We calculated the band gap and surface energy of 21 films with (010) faces with r2SCAN, using VASP 6.6.1. The table collects the results.

```
crystal           crystal structure    film  band gap (eV)  surface energy (J/m²)
TaNbO5(010)                  P2_1/m   9.6 Å            2.5                    0.9
Sr3P4(010)                     Fdd2   4.3 Å            1.6                    0.6
GaIn2SbAs2(010)                  Cm   4.3 Å            1.6                    0.4
Ga3In2As5(010)                   Cm   8.2 Å            1.3                    0.6
Zn2CdHg2Te5(010)               Imm2   6.7 Å            1.3                    0.2
AlIn2SbAs2(010)                Imm2   4.3 Å            1.3                    0.5
Al2In3As3P2(010)                 Cm   6.2 Å            0.9                    0.8
Al2InSb3(010)                  Imm2  20.2 Å            0.8                    0.6
LiCoF4(010)                  P2_1/c   9.6 Å            0.8                    0.6
Sc2GeTe3Se(010)                Imm2  14.5 Å            0.5                    0.3
Si2SnN4(010)                 P2_1/m   4.6 Å            0.2                    2.4
W3Mo2(010)                     Fmmm   8.9 Å            0.0                    3.3
Ti2WMoC4(010)                  C2/m   7.6 Å            0.0                    3.2
Nb4CN(010)                   P2_1/m   7.8 Å            0.0                    3.0
NiPtSi2(010)                 Pmc2_1  11.6 Å            0.0                    2.2
NiPdSi2(010)                 Pmn2_1  16.1 Å            0.0                    1.8
Al2Ru(010)                     Fddd  10.0 Å            0.0                    2.6
NiRuSi2(010)                 Pmn2_1  10.9 Å            0.0                    2.9
TaNbAs4(010)                     Cm   8.4 Å            0.0                    1.7
CoNiSi2(010)                 Pmc2_1  17.3 Å            0.0                    3.2
Ti2Mo2CN(010)                  Imm2   6.3 Å            0.0                    2.1
```

The surface energy ranges from 0.2 J/m² for Zn2CdHg2Te5(010) up to 3.3 J/m² for W3Mo2(010). Crystals with a larger band gap mostly have a lower surface energy.

Compare TaNbO5(010) and Sc2GeTe3Se(010). The band gap of TaNbO5(010) is larger, 2.5 eV against 0.5 eV, but its surface energy is higher: 0.9 J/m² against 0.3 J/m². Split the table: 3 crystals contain molybdenum. Their mean surface energy is 2.9 J/m², against 1.4 J/m² for the rest.